Listed are 9 crystals of four elements with their effective electron mass and effective hole mass, as calculated with PBE in GPAW 26.7.0 with local orbitals. Structural relaxation preceded the calculations and was done with r2SCAN.

```
crystal     structure  electron mass (mₑ)  hole mass (mₑ)
Cd3Pb3SeS5       P3m1                0.79             1.3
Zn3Cd3SeS5       P3m1                0.13             0.3
K2LiVS4          Fddd                1.72             2.1
Hf2Si2SO7          Cm                1.56             1.5
Mg3Cd3SeS5       P3m1                0.20             0.5
SiGe2SnO8          C2                0.55             3.1
Cs2LiVS4         Fddd                1.70             2.3
AlGa2SbAs2      I-4m2                0.04             0.1
ZnCd4Se2S3       Imm2                0.10             0.3
```

AlGa2SbAs2 has the smallest effective electron mass (0.04 mₑ), and K2LiVS4 the largest (1.72 mₑ). Crystals with a larger effective hole mass generally have a larger effective electron mass. The tendency does not hold for SiGe2SnO8 and K2LiVS4: the effective hole mass of SiGe2SnO8 is larger (3.1 mₑ against 2.1 mₑ), while its effective electron mass is smaller (0.55 mₑ against 1.72 mₑ).